**Computed distance to the site's neighbours, change in volume per atom, density of states near the Fermi level and substitution energy for point defects in crystals that contain tin**

The following table contains calculated values of the distance to the site's neighbours, change in volume per atom, density of states near the Fermi level and substitution energy for 6 point defects in crystals that contain tin. The calculations were performed in GPAW 26.7.0 with PBEsol.

| crystal | crystal structure | defect | mean distance to neighbours (Å) | change in volume (%) | DOS within 0.4 eV of the Fermi level (states/eV per atom) | substitution energy (eV) |
|---|---|---|---|---|---|---|
| Si4Ge3Sn | P3m1 | Bi-doped, cell of 32 atoms | 2.689 | 0.92 | 0.2 | 0.85 |
| SiSn | P3m1 | Pb-doped, cell of 24 atoms | 2.810 | 0.50 | 0.2 | 0.50 |
| Si6SnC | R3m | Sb-doped, cell of 32 atoms | 2.459 | -0.01 | 0.2 | 0.19 |
| CdSnSe2 | P4/mmm | Al-doped, cell of 32 atoms | 2.681 | -0.30 | 0.2 | -0.04 |
| Si3Ge4Sn | R3m | Al-doped, cell of 32 atoms | 2.445 | -1.42 | 0.1 | -0.21 |
| Ge7Sn | R3m | Ga-doped, cell of 32 atoms | 2.441 | -1.63 | 0.1 | -0.22 |

Of the crystals in the table, Bi-doped Si4Ge3Sn has the highest substitution energy, at 0.85 eV, and Ga-doped Ge7Sn has the lowest, at -0.22 eV. The ranking by substitution energy and the ranking by change in volume per atom coincide for every crystal in the table.

All defects considered are neutral. Their energies are given for atoms exchanged with the pure elements.